The following table holds band gap and mean nearest-neighbour distance of 7 crystals that contain sulfur, as computed with PBE in VASP 6.6.1.

| crystal | structure | band gap (eV) | mean nearest-neighbour distance (Å) |
|---|---|---|---|
| Zn3SO2 | Imm2 | 0.5 | 2.0620 |
| Na5CoSO2 | P4/mmm | 0.7 | 2.2105 |
| Sc4Se2SO3 | C2 | 0.8 | 2.2737 |
| GaInS3 | C2/m | 0.6 | 2.3637 |
| Hg5Se2S3 | R3m | 0.0 | 2.6182 |
| BaTiS3 | P6_3/mmc | 0.0 | 2.6293 |
| Hg4As2S | P4/mmm | 0.0 | 2.8172 |

We see a general tendency for a larger mean nearest-neighbour distance to go with a smaller band gap. Compare Sc4Se2SO3 with Zn3SO2: the mean nearest-neighbour distance of Sc4Se2SO3 is larger (2.2737 Å against 2.0620 Å), and still its band gap is larger, at 0.8 eV against 0.5 eV.